# Calculated transverse speed of sound, minimum optical phonon frequency and formation energy of crystals that contain iron

Here we collect 16 crystals that contain iron. For each one the table gives the transverse speed of sound, minimum optical phonon frequency and formation energy, calculated with PET-OMat-S using UPET.

| crystal | structure | transverse speed of sound (km/s) | min. optical phonon at Γ (cm⁻¹) | formation energy (eV/atom) |
|---|---|---|---|---|
| Lu2FeCoC2 | Pmmm | 2.600 | 94.9 | −0.3533 |
| Fe5GeB2 | I4/mcm | 3.511 | 140.5 | −0.2382 |
| Al5FeCu4 | P4/mmm | 2.750 | 74.3 | −0.2380 |
| MnAlFe2 | Heusler | 4.193 | 235.1 | −0.2051 |
| Fe2Ni3Pt3 | P4mm | 2.547 | 94.8 | −0.1498 |
| FeNi5Pt2 | P4/mmm | 2.754 | 98.6 | −0.1238 |
| MnFe2Ni6Pd3 | Pmm2 | 2.896 | 87.7 | −0.0865 |
| V3Fe3Co2 | P-4m2 | 3.230 | 146.7 | −0.0776 |
| MnFe6NiPt2 | P4mm | 2.351 | 57.3 | −0.0467 |
| FeNi5 | Pmmm | 3.215 | 100.6 | −0.0375 |
| MnFe6Ge | P4/mmm | 2.851 | 123.0 | −0.0225 |
| FeCo6Pt | Cmcm | 2.780 | 98.3 | −0.0152 |
| MnFeCoNi | P4mm | 3.362 | 152.7 | 0.0070 |
| FeNi4Pd2 | C2/m | 2.786 | 107.2 | 0.0077 |
| FeCu5Sn6 | R-3 | 1.927 | 68.6 | 0.0189 |
| FeAu7 | Fm-3m | 0.902 | 36.9 | 0.0911 |

On the whole, a higher transverse speed of sound goes with a higher minimum optical phonon frequency in this table. Expect some exceptions. Compare MnFe2Ni6Pd3 with FeNi5Pt2: MnFe2Ni6Pd3 has a higher transverse speed of sound (2.896 km/s versus 2.754 km/s), and still its minimum optical phonon frequency of 87.7 cm⁻¹ is lower than the 98.6 cm⁻¹ of FeNi5Pt2. The highest transverse speed of sound in the table belongs to MnAlFe2 (4.193 km/s). The lowest transverse speed of sound belongs to FeAu7 (0.902 km/s). Some of these crystals exist only on paper, and calculations of this kind do not show whether they can be made.